## Crystals that contain bismuth: Young's modulus, band gap, transverse speed of sound and Poisson's ratio

Below are PBE results for 17 crystals that contain bismuth. The calculations were run in the unnamed code and give the Young's modulus, band gap, transverse speed of sound and Poisson's ratio of each crystal.

| crystal | structure | Young's modulus (GPa) | band gap (eV) | transverse speed of sound (km/s) | Poisson's ratio |
|---|---|---|---|---|---|
| Sr2NbBiO6 | Amm2 | 35 | 3.34 | 1.8 | 0.353 |
| KHf2BiO6 | C2/m | 90 | 3.05 | 2.3 | 0.311 |
| AlGaBi2O6 | R3 | 126 | 3.01 | 2.4 | 0.310 |
| LuScAlBiO6 | R3 | 175 | 2.67 | 3.0 | 0.302 |
| Sc2AlBiO6 | R3 | 170 | 2.59 | 3.3 | 0.321 |
| NaBiTe2 | R-3m | 39 | 1.04 | 1.6 | 0.261 |
| KBa4Bi3O | I4/mcm | 37 | 0.77 | 1.6 | 0.228 |
| Ba2Cd2BiAsF2 | P2_1/m | 49 | 0.40 | 1.7 | 0.285 |
| Nb6BiSb | Pm-3 | 192 | 0.00 | 2.8 | 0.306 |
| Y4BiSb3 | Pm-3m | 88 | 0.00 | 2.3 | 0.252 |
| Cd2Bi2O7 | C2/m | 48 | 0.00 | 1.6 | 0.366 |
| OsBiP | Pmn2_1 | 204 | 0.00 | 2.6 | 0.240 |
| Al3In3Bi3As2P | Cm | 59 | 0.00 | 2.0 | 0.276 |
| LaPtBi | half-Heusler | 85 | 0.00 | 1.7 | 0.317 |
| La4BiSb3 | Pm-3m | 71 | 0.00 | 2.1 | 0.267 |
| Ga4Bi3Sb | I4mm | 31 | 0.00 | 1.2 | 0.347 |
| La4Bi3Sb | Pm-3m | 67 | 0.00 | 1.9 | 0.269 |

Sorting by transverse speed of sound roughly sorts the crystals by Young's modulus as well. Where the transverse speed of sound is higher, the Young's modulus is usually higher. Compare Sr2NbBiO6 with Cd2Bi2O7. The transverse speed of sound is 1.8 km/s for Sr2NbBiO6 and 1.6 km/s for Cd2Bi2O7. The Young's modulus, however, is 35 GPa for Sr2NbBiO6 and 48 GPa for Cd2Bi2O7, so that of Sr2NbBiO6 is lower. Sc2AlBiO6 and OsBiP likewise depart from the tendency. Of the two, Sc2AlBiO6 has the higher transverse speed of sound (3.3 km/s against 2.6 km/s). Its Young's modulus (170 GPa) is still lower than that of OsBiP (204 GPa).